Elastic constant C12, heat capacity at 300 K and volume per atom across a set of crystals with the zinc-blende structure

Using PBEsol in VASP, elastic constant C12, heat capacity at 300 K and volume per atom were calculated for 15 crystals with the zinc-blende structure, and the table gives the results.

```
crystal  C12 (GPa)  isobaric heat capacity at 300 K (J/(K·mol of atoms))  volume per atom (Å³)
MgTe         31.81                                                    24                 33.40
AlSb         40.59                                                    23                 29.34
MgSe         42.47                                                    23                 26.15
SiSn         43.40                                                    22                 26.97
MgS          52.04                                                    22                 22.54
ZnSe         53.30                                                    24                 22.40
AlAs         54.53                                                    22                 22.93
BeS          65.49                                                    18                 14.17
AlP          66.23                                                    21                 20.47
BP           80.76                                                    15                 11.55
SnC          96.79                                                    19                 15.95
ZnO         132.70                                                    20                 11.85
SiC         137.01                                                    14                 10.35
AlN         158.95                                                    15                 10.49
BN          184.22                                                     8                  5.87
```

The volume per atom is largest for MgTe (33.40 Å³) and smallest for BN (5.87 Å³). As a rule, a higher elastic constant C12 goes with a smaller volume per atom in this table. Compare SiSn with MgSe: SiSn has the higher elastic constant C12, 43.40 GPa against 42.47 GPa, and still its volume per atom (26.97 Å³) is larger than that of MgSe (26.15 Å³).